# Table of maximum shift of a host atom and defect formation energy for hydrogen interstitials

Listed here are 11 hydrogen interstitials with their maximum shift of a host atom and defect formation energy, calculated at the PBEsol level using Quantum ESPRESSO 7.5.

| crystal | crystal structure | defect | max. shift of a host atom (Å) | defect formation energy (eV) |
|---|---|---|---|---|
| Ba3SrSi8 | R32 | H interstitial, cell of 25 atoms | 0.26 | 0.1 |
| ScIn2Cu3O6 | C2/m | H interstitial, cell of 37 atoms | 0.19 | 0.7 |
| GaP | zinc blende | H interstitial, cell of 33 atoms | 0.48 | 1.9 |
| Mn3O4 | I4_1/amd | H interstitial, cell of 29 atoms | 0.32 | 0.9 |
| Ir | fcc | H interstitial, cell of 37 atoms | 0.04 | 0.8 |
| InCuO2 | P6_3/mmc | H interstitial, cell of 33 atoms | 0.18 | 0.5 |
| IrO2 | P4_2/mnm | H interstitial, cell of 25 atoms | 0.30 | 0.1 |
| PdTeSe | P3m1 | H interstitial, cell of 28 atoms | 0.38 | 0.7 |
| NbSi2 | P6_222 | H interstitial, cell of 28 atoms | 0.14 | 0.6 |
| GaIn2N3 | P3m1 | H interstitial, cell of 37 atoms | 0.55 | 0.6 |
| Al2TeC | R3m | H interstitial, cell of 29 atoms | 0.85 | −0.2 |

Among these crystals, the maximum shift of a host atom reaches its maximum of 0.85 Å for the H interstitial in Al2TeC and its minimum of 0.04 Å for the H interstitial in Ir. No clear trend links the defect formation energies in the table to the maximum shifts of a host atom.